## Calculated mean nearest-neighbour distance and longitudinal speed of sound of crystals of four elements

This section reports calculated mean nearest-neighbour distance and longitudinal speed of sound for 16 crystals of four elements. All values were obtained with MACE-MPA-0 as implemented in MACE.

```
crystal      structure  mean nearest-neighbour distance (Å)  longitudinal speed of sound (km/s)
Cr2AlWN4          P3m1                               2.0525                                 6.9
SrCaAu4O8          I-4                               2.1109                                 4.0
Ni4CuAgTe8       F-43m                               2.5962                                 3.4
VMoSiC            P3m1                               2.2268                                 6.5
HfTiNbN3          Cmmm                               2.1909                                 6.8
CdCu2GeTe4        Ama2                               2.6231                                 3.1
Na2MgSi2O6         R-3                               1.7871                                 6.1
CuSeCN             R3m                               1.5222                                 4.1
Al2GaInS6           R3                               2.4099                                 5.8
MgCdCu2O4           Pm                               1.9947                                 5.1
ZrHfVN3           Imm2                               2.0119                                 6.7
YSc3AlN5           R3m                               2.2405                                 8.9
Mg3Si2GeAs6       P31m                               2.4265                                 4.2
La2SnPbO6          R-3                               2.2121                                 4.4
NiSiBi2O6           R3                               1.9604                                 4.9
Ba3HfTi2O9        Cmm2                               2.1306                                 6.0
```

No crystal in the table exceeds the mean nearest-neighbour distance of CdCu2GeTe4, which is 2.6231 Å, and none falls below that of CuSeCN, which is 1.5222 Å. The longitudinal speed of sound and the mean nearest-neighbour distance do not appear to be related in any systematic way here.